Calculations with MACE-MPA-0+D3(BJ) in MACE gave the bulk modulus and volume per atom shown here. The table contains 8 crystals that contain nitrogen. The mean atomic mass follows directly from the formula of each crystal.

```
crystal       structure  mean atomic mass (u)  bulk modulus (GPa)  volume per atom (Å³)
BaNa2MgPNO8          P3                    27               72.86                  12.1
Al5GaN6            P31m                    24              179.97                  10.6
Y7ScIn4N12       I4/mmm                    54              158.07                  13.7
Al3GaIn2N6         P31m                    39              172.55                  12.2
YAl4N5             Immm                    27              224.69                   9.7
ZrHf2TiBr4N4       Fmm2                    73               44.06                  20.2
La2AsN            Fd-3m                    92               77.73                  22.8
SiGe2Sn3N8           Pm                    46              155.59                  14.2
```

Among these crystals, the bulk modulus is highest for YAl4N5 (224.69 GPa). It is lowest for ZrHf2TiBr4N4 (44.06 GPa). A higher bulk modulus tends to go with a smaller volume per atom. The rule does not hold for every pair. Y7ScIn4N12 and BaNa2MgPNO8 form an exception. The bulk modulus of Y7ScIn4N12 is 158.07 GPa, against 72.86 GPa for BaNa2MgPNO8. The volume per atom of Y7ScIn4N12 is 13.7 Å³, which is larger than the 12.1 Å³ of BaNa2MgPNO8.